## The maximum zone-centre phonon frequency without LO shift, shear modulus and density of crystals that contain tin

Calculations with PET-MAD-S 1.6, performed in UPET, provide the maximum zone-centre phonon frequency without LO shift, shear modulus and density of 14 crystals that contain tin, which are shown in the table. Not all of these crystals are necessarily obtainable in practice, since calculations like these cannot show that, and some exist only on paper.

```
crystal	max. phonon at Γ, no LO shift (cm⁻¹)	shear modulus (GPa)	density (g/cm³)
SiGeSn2O8 (C2/m)	828.2	126	6.3
Sn2NClF4 (Pmmm)	822.7	31	3.8
Na6WSnO8 (P2)	767.1	46	4.9
GeSn3C2 (P3m1)	597.7	46	6.4
GeSn4C3 (Amm2)	574.5	46	6.4
Si9Sn (R3m)	503.8	48	2.9
Si9Sn (I-4m2)	497.7	49	2.9
SiSn (wurtzite)	339.9	30	4.4
MoSn3S8 (R-3m)	337.9	25	4.2
ZrTi2Zn2Sn2 (Fmmm)	297.3	61	7.2
CuSn (NiAs type)	224.1	6	8.1
GeSn2Pb (Pmm2)	207.2	18	6.3
Cu3Ag3Sn2 (Pm)	181.4	24	9.5
Ag2AuSn (P-3m1)	158.3	19	11.4
```

Of all the entries, CuSn shows the lowest shear modulus and SiGeSn2O8 the highest, with values of 6 GPa and 126 GPa respectively. The maximum zone-centre phonon frequency without LO shift and the shear modulus tend to rise together: most crystals with a higher maximum zone-centre phonon frequency without LO shift also have a higher shear modulus. Not every pair follows this rule. With 822.7 cm⁻¹ against 297.3 cm⁻¹, Sn2NClF4 has a higher maximum zone-centre phonon frequency without LO shift than ZrTi2Zn2Sn2, but its shear modulus is lower: 31 GPa compared with 61 GPa. Na6WSnO8 also departs from the tendency. Its maximum zone-centre phonon frequency without LO shift of 767.1 cm⁻¹ is higher than the 497.7 cm⁻¹ of Si9Sn (I-4m2), yet its shear modulus, 46 GPa, is lower than that of Si9Sn (I-4m2), which is 49 GPa. The crystals SiGeSn2O8 and Sn2NClF4 have nearly the same maximum zone-centre phonon frequency without LO shift (828.2 cm⁻¹ and 822.7 cm⁻¹), but clearly different values of shear modulus (126 GPa and 31 GPa). The mean shear modulus is 63 GPa among the 4 crystals that contain silicon and 32 GPa among those that do not.